The table lists the defect formation energy, outward shift of the neighbours and maximum shift of a host atom of 9 phosphorus vacancies in crystals that contain phosphorus. All values were calculated with PBE in Quantum ESPRESSO.

```
crystal	crystal structure	defect	defect formation energy (eV)	mean outward shift of neighbours (Å)	max. shift of a host atom (Å)
In4SbAs2P	R3m	P vacancy, cell of 31 atoms	1.62	-0.3	1.24
Al2SbP	P-4m2	P vacancy, cell of 31 atoms	3.69	-0.3	0.51
GaInP2	P-4m2	P vacancy, cell of 31 atoms	2.68	-0.2	0.48
Ga2PN	P3m1	P vacancy (site 2 of 3), cell of 35 atoms	1.53	-0.1	0.44
AlIn3P4	Pmm2	P vacancy (next to 4 In), cell of 31 atoms	2.45	-0.3	0.41
In5SbP4	R3m	P vacancy (site 1 of 4), cell of 29 atoms	2.31	-0.3	0.38
Ti2P	P-62m	P vacancy (site 2 of 2), cell of 26 atoms	3.75	-0.1	0.23
ScRuP	P-62m	P vacancy (next to 3 Ru and 6 Sc), cell of 26 atoms	4.48	0.0	0.19
Nb4CoP	P4/mcc	P vacancy, cell of 23 atoms	3.08	0.0	0.16
```

In most pairs of crystals, the one with the larger outward shift of the neighbours has the smaller maximum shift of a host atom. The P vacancy in GaInP2 and the P vacancy in In5SbP4 break the tendency. With -0.2 Å, the outward shift of the neighbours of the P vacancy in GaInP2 is larger than the -0.3 Å of the P vacancy in In5SbP4. Its maximum shift of a host atom, 0.48 Å, is larger than the 0.38 Å of the P vacancy in In5SbP4.